# Films with (11-20) faces: minimum direct gap, electron affinity and ionisation energy

The following table gathers calculated minimum direct gap, electron affinity and ionisation energy for 11 films with (11-20) faces. The calculations were performed in SIESTA 5.4.2 at the vdW-DF-cx level. Before these calculations, the structures were relaxed using PBEsol.

```
crystal,crystal structure,film,minimum direct gap (eV),electron affinity (eV),ionisation energy (eV)
GaInSbAs(11-20),P3m1,4.3 Å,1.570,3.6,5.1
InAgO2(11-20),R-3m,9.9 Å,0.488,4.6,5.1
MgS2(11-20),R-3m,7.9 Å,1.317,4.0,5.1
Ga2PN(11-20),R3m,7.0 Å,1.127,4.1,5.2
AlAuTe2(11-20),R3m,4.5 Å,2.018,3.3,5.3
Al2AsP(11-20),R3m,15.8 Å,1.478,4.3,5.4
Al3As2P(11-20),P3m1,7.9 Å,1.387,4.2,5.4
AlGa4P5(11-20),R3m,3.8 Å,2.130,3.6,5.5
MgZn2CdS4(11-20),R3m,9.8 Å,2.529,3.4,5.9
AlInO3(11-20),R3c,5.2 Å,1.653,4.8,6.5
LiNbO3(11-20),R3c,7.7 Å,2.809,4.3,7.1
```

At 2.809 eV, the minimum direct gap of LiNbO3(11-20) is the largest in the table, whereas that of InAgO2(11-20), at 0.488 eV, is the smallest. There is a general tendency for the ionisation energy to be higher in those crystals whose minimum direct gap is larger. The tendency does not hold for GaInSbAs(11-20) and Ga2PN(11-20). Although the minimum direct gap of GaInSbAs(11-20) is larger (1.570 eV as against 1.127 eV), its ionisation energy of 5.1 eV is lower than the 5.2 eV of Ga2PN(11-20). A mean minimum direct gap of 1.237 eV is found for the 3 crystals that contain indium, and one of 1.849 eV for the remaining crystals.